Using MACE-MPA-0 in MACE 0.3.16, we calculated the density and mean nearest-neighbour distance of 11 crystals of three elements, and the results are listed below.

| crystal | structure | density (g/cm³) | mean nearest-neighbour distance (Å) |
|---|---|---|---|
| Mg4BeSe5 | I-4 | 3.332 | 2.4370 |
| YGa7P8 | P3m1 | 3.877 | 2.4116 |
| Al5Sb2As3 | C2 | 3.909 | 2.5151 |
| ZnCo2S4 | spinel | 4.606 | 2.2814 |
| Sr2TiO4 | I4/mmm | 4.864 | 2.1296 |
| ZrTiC | R3m | 5.533 | 2.1766 |
| NbCuSe3 | C2/m | 5.552 | 2.3966 |
| MnHgTe2 | P-4m2 | 6.092 | 2.7969 |
| La6LuSc | Pmm2 | 6.340 | 3.5714 |
| TiTaO4 | I4_1md | 7.055 | 2.0006 |
| HfVMn | Imma | 10.351 | 2.6193 |

Knowing the mean nearest-neighbour distance of a crystal in this set tells you little about its density. The table spans density values from 3.332 g/cm³ for Mg4BeSe5 up to 10.351 g/cm³ for HfVMn.